## Crystals of space group R-3m: calculated formation energy, elastic constant C33, shear modulus and Debye temperature

All entries in the table below, the formation energy, elastic constant C33, shear modulus and Debye temperature of 19 crystals of space group R-3m, are results of calculations with MACE-MPA-0 performed in MACE.

```
crystal     formation energy (eV/atom)  C33 (GPa)  shear modulus (GPa)  elastic Debye temperature (K)
LiCuO2                           −1.15     179.39                 49.4                         517.03
ZrCr4N5                          −0.64     247.87                 82.3                         560.96
Y3AlN4                           −1.47     344.44                 83.9                         548.78
Ti3Nb2N5                         −1.47     356.58                140.1                         708.50
TaNb3C4                          −0.57     547.07                187.1                         662.05
Th2Zn17                          −0.22     166.86                 48.5                         313.99
TaCu                              0.25     251.06                 34.1                         217.19
Hf5CN4                           −1.68     438.66                150.4                         485.24
Sc2AsSe                          −1.54     118.99                 51.0                         387.03
Sc3AlN4                          −1.74     471.62                148.6                         886.63
NbAlC2                           −0.02     516.53                 92.5                         617.77
CaHfAs2                          −1.14     124.86                 49.6                         316.19
AlGa2In2N5                       −0.09     414.54                106.8                         578.39
Sn2SO3                           −1.28     136.62                 33.9                         330.44
TiMo3                            −0.11     331.96                 85.0                         414.31
Sc3In2N5                         −1.05     295.91                106.3                         607.16
NiRuGe4                          −0.13     180.22                 26.3                         247.38
ZrHf2Nb2N5                       −1.49     384.67                110.9                         488.17
Al4NiRu                          −0.40     188.73                 41.3                         396.65
```

The Debye temperature is highest for Sc3AlN4 (886.63 K) and lowest for TaCu (217.19 K). There is a general tendency for the shear modulus to be higher where the Debye temperature is higher. The tendency breaks down for NbAlC2 and Hf5CN4: NbAlC2 has the higher Debye temperature of the two (617.77 K against 485.24 K), yet its shear modulus (92.5 GPa) is lower than that of Hf5CN4 (150.4 GPa). Averaged over the 8 crystals that contain nitrogen, the Debye temperature is 607.98 K, compared with 401.82 K for the remaining ones.